For 12 crystals of space group P4/nmm that contain nitrogen, lattice parameter a and formation energy were computed at the r2SCAN level with the unnamed plane-wave code, as listed below.

```
crystal   a (Å)  formation energy (eV/atom)
TaMoN    3.0773                       −0.89
ZrMoN2   3.1140                       −1.05
HfTaN    3.1010                       −0.81
HfTaN2   3.1354                       −1.43
HfTiN2   3.1175                       −1.90
TaAlN    2.9259                       −0.67
ZrHfN2   3.2230                       −1.91
ZrWN     3.0100                       −0.23
LaNiBN   3.7324                       −1.04
ZrNbN2   3.1806                       −1.52
CaNiBN   3.5006                       −0.98
ZrRuN    3.0300                       −0.02
```

LaNiBN has the largest lattice parameter a in the table, 3.7324 Å, and TaAlN the smallest, 2.9259 Å. Where the formation energy is higher, the lattice parameter a is usually smaller.

LaNiBN and HfTiN2 go against this: LaNiBN has the higher formation energy (−1.04 eV/atom against −1.90 eV/atom), yet its lattice parameter a is larger, 3.7324 Å against 3.1175 Å. CaNiBN is another exception. Its formation energy is higher than that of HfTaN2 (−0.98 eV/atom against −1.43 eV/atom), yet its lattice parameter a is larger than that of HfTaN2 (3.5006 Å against 3.1354 Å).